The minimum direct gaps shown here for 17 crystals of space group P3m1 were not measured but calculated, with WC as implemented in FLEUR. The calculations used structures that had previously been relaxed with r2SCAN. The mean atomic mass required no calculation of the crystal and was obtained from the formula alone.

```
crystal     minimum direct gap (eV)  mean atomic mass (u)
CdPbTe2                        1.22                   144
CdPbSe2                        1.45                   119
ZnPb3Se2S2                     1.59                   114
CdPbS2                         1.83                    96
MgCdSe2                        1.23                    74
LiAlTe2                        1.19                    72
CdZnS2                         1.16                    60
Zn3CdSeS3                      1.22                    60
Zn2SeS                         1.31                    60
SiGe2                          0.64                    58
Lu2YSc3O9                      3.80                    48
LaScO3                         3.69                    46
AlGa2P3                        1.70                    43
GaAlP2                         1.52                    40
MgZn3O4                        1.13                    36
MgZn2O3                        1.17                    34
SiC                            2.87                    20
```

The values in the table gave no indication that the minimum direct gap depended on the mean atomic mass in a systematic way. The series CdPbS2 1.83 eV, CdPbSe2 1.45 eV, CdPbTe2 1.22 eV showed a minimum direct gap that fell with each step down the group.